# Volume per atom and density of crystals of space group P6/mmm that contain molybdenum from calculation

Calculations with PBE in VASP supply the volume per atom and density of the 12 crystals of space group P6/mmm that contain molybdenum gathered in the following table. Mean atomic masses are taken from the formula rather than from the calculations.

| crystal | volume per atom (Å³) | density (g/cm³) | mean atomic mass (u) |
|---|---|---|---|
| IrMo2 | 15.4 | 13.80 | 128.0 |
| RuMoB4 | 8.7 | 7.62 | 40.0 |
| Zr2Mo | 19.7 | 7.82 | 92.8 |
| Cu4Mo | 14.4 | 8.05 | 70.0 |
| Ga2Mo | 15.4 | 8.48 | 78.5 |
| MoH2 | 6.9 | 7.87 | 32.7 |
| GaMo2 | 15.9 | 9.09 | 87.2 |
| LiZr2Mo | 20.0 | 5.93 | 71.3 |
| MoSb2C3 | 15.1 | 6.86 | 62.6 |
| Mo2Te | 20.5 | 8.64 | 106.5 |
| Cd2Mo | 18.9 | 9.37 | 106.9 |
| Li4Al2Mo | 15.2 | 2.77 | 25.4 |

- Crystals with a higher mean atomic mass mostly have a larger volume per atom as well.
- An exception appears with IrMo2 and LiZr2Mo. Although IrMo2 has the higher mean atomic mass (128.0 u against 71.3 u), its volume per atom of 15.4 Å³ is smaller than the 20.0 Å³ of LiZr2Mo.
- Cu4Mo and LiZr2Mo have nearly the same mean atomic mass (70.0 u and 71.3 u) but clearly different volumes per atom (14.4 Å³ and 20.0 Å³).